**Results for maximum gap near the Fermi level and defect formation energy of point defects in crystals that contain nitrogen**

For 10 point defects in crystals that contain nitrogen, the maximum gap near the Fermi level and defect formation energy were calculated with LDA in the unnamed code, and the results are collected in the following table.

<table>
<tr><th>crystal</th><th>crystal structure</th><th>defect</th><th>max. gap near the Fermi level (eV)</th><th>defect formation energy (eV)</th></tr>
<tr><td>Hf3Ti3N4O6</td><td>Amm2</td><td>Hf-on-Ti antisite (next to 3 N and 3 O), cell of 48 atoms</td><td>2.0</td><td>-1.0</td></tr>
<tr><td>Al5GaAs3P2N</td><td>Cm</td><td>Ga interstitial, cell of 37 atoms</td><td>0.3</td><td>1.1</td></tr>
<tr><td>HfSi2GeSn2N8</td><td>Pm</td><td>N vacancy (site 5 of 8), cell of 27 atoms</td><td>0.5</td><td>2.1</td></tr>
<tr><td>Y2ScAlN4</td><td>R-3m</td><td>Al-on-Sc antisite, cell of 32 atoms</td><td>0.2</td><td>2.6</td></tr>
<tr><td>CaCN2</td><td>R-3m</td><td>Cu interstitial, cell of 53 atoms</td><td>1.8</td><td>3.4</td></tr>
<tr><td>Si3Ge3N8</td><td>Imm2</td><td>N vacancy (site 2 of 4), cell of 27 atoms</td><td>1.4</td><td>3.6</td></tr>
<tr><td>Sc3AlN4</td><td>Cmmm</td><td>N vacancy (next to 1 Al and 5 Sc), cell of 31 atoms</td><td>0.3</td><td>3.9</td></tr>
<tr><td>Sc2InN3</td><td>P-3m1</td><td>N vacancy (next to 6 Sc), +3% biaxial strain in the (0001) plane, cell of 23 atoms</td><td>0.4</td><td>4.5</td></tr>
<tr><td>Si5GeN8</td><td>I-4</td><td>N vacancy (next to 1 Ge and 2 Si), cell of 27 atoms</td><td>1.4</td><td>4.7</td></tr>
<tr><td>Sc3InN4</td><td>Pm-3m</td><td>In-on-Sc antisite, cell of 32 atoms</td><td>0.4</td><td>4.7</td></tr>
</table>

Within this set of crystals, the defect formation energy shows no evident dependence on the maximum gap near the Fermi level. A mean defect formation energy of 3.9 eV is obtained for the 4 crystals that contain scandium, as compared with 2.3 eV for the others.

The defects are neutral, and their energies refer to atoms exchanged with the pure elements.